### Crystals of three elements: densities of states near the Fermi level

Below are densities of states near the Fermi level of 12 crystals of three elements. None of the values is measured. They were computed in GPAW 26.7.0 with PBE. The structures were relaxed beforehand with PBEsol. The mean atomic mass column needs no calculation. The formula alone fixes it.

```
crystal    structure  mean atomic mass (u)  DOS within 0.2 eV of the Fermi level (states/eV per atom)
Li3Al2Sb2       C2/m                  45.5                                                       0.26
TiVSi4          F222                  35.2                                                       0.33
TiTaAl6         C2/m                  48.8                                                       0.31
AlNi4As3       P-6m2                  60.8                                                       0.55
CuAg2Sn       P2_1/m                  99.5                                                       0.25
Al2CuAg         Pmm2                  56.3                                                       0.24
HfSi2Ge3       I-4m2                  75.4                                                       0.37
NbInS4          R-3m                  56.0                                                       0.47
Pd4SiGe        P-6m2                  87.7                                                       0.48
Cu5AuSn2        Amm2                  94.0                                                       0.26
Nb6AlAs         Pm-3                  82.4                                                       1.19
Zr3HfN4        Pm-3m                  63.5                                                       0.32
```

There is no clear pattern between the density of states near the Fermi level and the mean atomic mass in this data.